With r2SCAN in VASP 6.6.1, we calculate the band gap and effective electron mass of 6 crystals that contain lanthanum and list them below. The structures come from an earlier relaxation with PBEsol. The mean atomic mass does not come from the calculations. It follows from the formula.

```
crystal    structure  band gap (eV)  mean atomic mass (u)  electron mass (mₑ)
La2AsN          P3m1          1.137                    92                0.37
LaSb3O9       C222_1          2.162                    50                0.53
La2O3           Ia-3          3.922                    65                0.69
La2ZrPbO6     P2_1/c          1.292                    67                0.75
LaLuSc2O6      P-3m1          3.571                    50                0.92
LaScSe3         P3m1          1.687                    84                1.41
```

- Of all entries, La2O3 shows the largest band gap (3.922 eV), while La2AsN shows the smallest band gap (1.137 eV).
- The band gap and the mean atomic mass mostly move in opposite directions in this table.
- The tendency fails for La2O3 against LaSb3O9: the band gap of La2O3 is larger (3.922 eV versus 2.162 eV), and still its mean atomic mass is higher (65 u versus 50 u).